**Band gaps for crystals of space group P2_1/m**

The table lists 8 crystals of space group P2_1/m with their band gaps, calculated with SCAN in GPAW. The calculations used structures previously relaxed with r2SCAN. Mean atomic masses are taken from the formulas, not from the calculations.

| crystal | mean atomic mass (u) | band gap (eV) |
|---|---|---|
| Ag3PbP7 | 67.97 | 0.764 |
| Ag3SiP7 | 51.68 | 0.575 |
| HfTiS4 | 59.10 | 0.878 |
| Ag3SnP7 | 59.92 | 0.682 |
| HfTiSe4 | 90.37 | 0.608 |
| Cu2Pt | 107.39 | 0.000 |
| Rb2Li2SeS | 49.31 | 3.097 |
| HfTiO4 | 48.39 | 3.355 |

The largest band gap in the table is found for HfTiO4 (3.355 eV), the smallest for Cu2Pt (0.000 eV). Where the mean atomic mass is higher, the band gap is mostly smaller. Ag3PbP7 and Ag3SiP7 run against this. Ag3PbP7 has the higher mean atomic mass (67.97 u against 51.68 u), but its band gap, 0.764 eV, is larger than the 0.575 eV of Ag3SiP7. In the series HfTiO4 3.355 eV, HfTiS4 0.878 eV, HfTiSe4 0.608 eV, one element is replaced by the next one down its group, and the band gap falls at each step.